We calculate the band gaps of 20 crystals that contain aluminium with PBE+D3, running Quantum ESPRESSO 7.5, and collect the results in this table. The calculations start from structures already relaxed with PBE. We derive the mean atomic mass from the chemical formula, not from the calculations.

```
crystal            band gap (eV)  mean atomic mass (u)
AlIn4BiP4 (Cm)               0.0                 81.91
GaAlSb2 (R3m)                0.2                 85.06
RbAlGeO4 (P6_3)              3.8                 35.58
Al2AsP (P3m1)                1.6                 39.96
AlGaInP3 (Imm2)              1.3                 50.74
Al6GaAs7 (R3m)               1.2                 54.00
Al2CS (R3m)                  0.9                 24.51
AlB2P3 (P3m1)                0.2                 23.59
InAlSb2 (R3m)                0.2                 96.33
Al2In3SbAs4 (R3m)            0.0                 81.99
AlInSbAs (R3m)               0.0                 84.62
Al3Sb2As (Imm2)              1.0                 66.56
AlInCu2O4 (P-3m1)            0.6                 41.61
Al5GaSb3As2P (Pm)            0.5                 62.56
AlCuS2 (I-42d)               1.6                 38.66
AlIn3As4 (Pmm2)              0.0                 83.89
Al4AsP3 (Cm)                 1.5                 34.47
Al2PCl (Pmn2_1)              0.6                 30.10
AlN (wurtzite)               4.0                 20.49
GaAlN2 (P-4m2)               2.7                 31.18
```

The mean band gap is 0.3 eV among the 7 crystals that contain indium and 1.5 eV among the others. The mean atomic mass and the band gap tend to move in opposite directions: a higher mean atomic mass usually comes with a smaller band gap. AlGaInP3 breaks the pattern relative to AlB2P3. Its mean atomic mass is higher (50.74 u against 23.59 u), while its band gap is larger (1.3 eV against 0.2 eV). One more exception comes from Al2AsP and Al2CS. Although Al2AsP has the higher mean atomic mass, 39.96 u compared with 24.51 u, its band gap of 1.6 eV is larger than the 0.9 eV of Al2CS.